**Memo on formation energy and mean nearest-neighbour distance of crystals that contain sulfur**

The formation energy and mean nearest-neighbour distance of 12 crystals that contain sulfur are tabulated below. I obtained them from calculations with PET-OMat-S, carried out in UPET. These results say nothing about whether each crystal can be made. Some of the listed ones exist only on paper.

\begin{tabular}{lrrr}
\hline
crystal & structure & formation energy (eV/atom) & mean nearest-neighbour distance (Å) \\
\hline
Cu2ZnSnS4 & Aem2 & -0.3976 & 2.3167 \\
ZnPbSeS & P3m1 & -0.5176 & 2.5417 \\
Sc2MnS4Cl2 & I4/mmm & -1.3237 & 2.3854 \\
Rb4MoSeS3 & R3m & -0.8653 & 2.8130 \\
HfPdTe2S2 & P2/m & -0.6002 & 2.6009 \\
VS & Pnma & -0.9001 & 2.3292 \\
ZnS & P3m1 & -0.8202 & 2.3582 \\
SrSiGe2S5 & Cm & -0.6147 & 2.3828 \\
MnCu2SnSe2S2 & P-42\_1m & -0.3744 & 2.3932 \\
MgCd5S6 & P3m1 & -0.7753 & 2.5429 \\
Li3PS4 & Pmn2\_1 & -0.9573 & 2.1906 \\
RbLiS & P4/nmm & -1.1979 & 2.8180 \\
\hline
\end{tabular}

Mean nearest-neighbour distance and formation energy do not appear to be related in any obvious way here. The formation energy ranges from −1.3237 eV/atom for Sc2MnS4Cl2 to −0.3744 eV/atom for MnCu2SnSe2S2.